The following table gives Young's modulus and basal-plane Drude plasma energy for 6 crystals of the NiAs type. Each value is a calculated one. The method is r2SCAN, and the program is the unnamed code.

| crystal | Young's modulus (GPa) | basal-plane Drude plasma energy (eV) |
|---|---|---|
| PdSb | 95.0 | 6.866 |
| PtSb | 95.5 | 6.524 |
| NiSb | 151.1 | 6.573 |
| NbAs | 163.4 | 2.543 |
| NbC | 352.2 | 4.104 |
| ZrN | 383.3 | 3.971 |

The lowest Young's modulus belongs to PdSb (95.0 GPa). The highest belongs to ZrN (383.3 GPa). Crystals with a higher Young's modulus mostly have a lower basal-plane Drude plasma energy. An exception is NiSb. Its Young's modulus of 151.1 GPa is higher than the 95.5 GPa of PtSb. Its basal-plane Drude plasma energy of 6.573 eV is higher than the 6.524 eV of PtSb. The 3 crystals that contain antimony have a mean Young's modulus of 113.9 GPa. The others have a mean of 299.6 GPa. The series NiSb 151.1 GPa, PdSb 95.0 GPa, PtSb 95.5 GPa changes one element down a group. Its Young's modulus follows no single direction.